### Table of calculated density, formation energy and volume per atom: crystals that contain silicon

The values in this table come from MACE-MPA-0 calculations in MACE and cover the density, formation energy and volume per atom of 20 crystals that contain silicon.

| crystal | density (g/cm³) | formation energy (eV/atom) | volume per atom (Å³) |
|---|---|---|---|
| NbSi3O8 (Cmmm) | 4.60 | -2.0031 | 9.188 |
| ZrTiSi2 (P2_1/m) | 4.96 | -0.8239 | 16.326 |
| GdIrSi3 (I4mm) | 8.29 | -0.8176 | 17.374 |
| PdPt3Si4 (Pmc2_1) | 11.06 | -0.6598 | 15.084 |
| NiIr3Si4 (R3) | 12.07 | -0.5560 | 12.853 |
| Ti4Si3Ge (R3) | 4.71 | -0.5400 | 15.342 |
| TiTa6SiC4 (P-6m2) | 12.70 | -0.5178 | 13.186 |
| Pd2SiGe (P2_1/m) | 8.38 | -0.5049 | 15.536 |
| SrLaSi4 (P2/c) | 4.26 | -0.5026 | 22.031 |
| Ti2SiGe (Cmmm) | 5.32 | -0.4923 | 15.329 |
| CoSi (CsCl type) | 6.94 | -0.4370 | 10.405 |
| SrSi2 (CdI2 type) | 3.41 | -0.3738 | 23.319 |
| Mn4Fe7RhSi4 (P-43m) | 7.64 | -0.3670 | 11.217 |
| TiWSi2Ge2 (P4mm) | 8.20 | -0.2319 | 14.617 |
| TiSi5C6 (P3m1) | 3.27 | -0.2097 | 11.029 |
| WSiGe (P4mm) | 10.96 | -0.1383 | 14.371 |
| LaAg3Si2 (P6/mmm) | 7.15 | -0.1172 | 20.070 |
| Si9Ge (R3m) | 2.61 | 0.0046 | 20.689 |
| Cu3Si (P-6m2) | 7.41 | 0.0435 | 12.254 |
| Si3GeC2 (C222_1) | 3.72 | 0.1685 | 13.465 |

SrSi2 has the largest volume per atom in the table, at 23.319 Å³, and NbSi3O8 the smallest, at 9.188 Å³. The density does not follow the volume per atom in any clear way here. To obtain the density in g/cm³, the report divides the mean atomic mass in u by the volume per atom in Å³ and multiplies the result by 1.6605. PdPt3Si4 and Ti4Si3Ge have nearly the same volume per atom (15.084 Å³ and 15.342 Å³) but clearly different values of the density (11.06 g/cm³ and 4.71 g/cm³).